We calculated the minimum direct gap and effective hole mass of 9 crystals of space group I-42m with GLLB-SC, using GPAW 26.7.0, and the results are listed below. Before running these calculations, we relaxed all structures with PBEsol. We list the mean atomic mass for reference. It is obtained from the formula alone.

```json
[
  {"crystal": "ZnTl2GeSe4", "minimum direct gap (eV)": 1.1, "mean atomic mass (u)": 107.83, "hole mass (mₑ)": 0.5},
  {"crystal": "Ga3AlAs4", "minimum direct gap (eV)": 1.5, "mean atomic mass (u)": 66.98, "hole mass (mₑ)": 0.2},
  {"crystal": "Hf3SnO8", "minimum direct gap (eV)": 6.5, "mean atomic mass (u)": 65.18, "hole mass (mₑ)": 1.9},
  {"crystal": "HfSn3O8", "minimum direct gap (eV)": 4.0, "mean atomic mass (u)": 55.22, "hole mass (mₑ)": 1.5},
  {"crystal": "KAg2PS4", "minimum direct gap (eV)": 3.0, "mean atomic mass (u)": 51.76, "hole mass (mₑ)": 0.6},
  {"crystal": "TiCu4S4", "minimum direct gap (eV)": 2.9, "mean atomic mass (u)": 47.81, "hole mass (mₑ)": 1.2},
  {"crystal": "AlGa3P4", "minimum direct gap (eV)": 2.7, "mean atomic mass (u)": 45.01, "hole mass (mₑ)": 0.3},
  {"crystal": "ScAl2BiO6", "minimum direct gap (eV)": 4.9, "mean atomic mass (u)": 40.39, "hole mass (mₑ)": 1.0},
  {"crystal": "B4AsP3", "minimum direct gap (eV)": 1.9, "mean atomic mass (u)": 26.39, "hole mass (mₑ)": 0.3}
]
```

Hf3SnO8 comes out on top in effective hole mass, at 1.9 mₑ, while Ga3AlAs4 sits at the bottom with 0.2 mₑ. Crystals with a larger effective hole mass tend to have a larger minimum direct gap as well, though not in every case. An example that breaks the pattern: ZnTl2GeSe4 (effective hole mass 0.5 mₑ, minimum direct gap 1.1 eV) and AlGa3P4 (effective hole mass 0.3 mₑ, minimum direct gap 2.7 eV). Although the effective hole mass of ZnTl2GeSe4 is larger, its minimum direct gap is smaller. Averaged over the 3 crystals that contain oxygen, the effective hole mass is 1.5 mₑ, compared with 0.5 mₑ for the rest.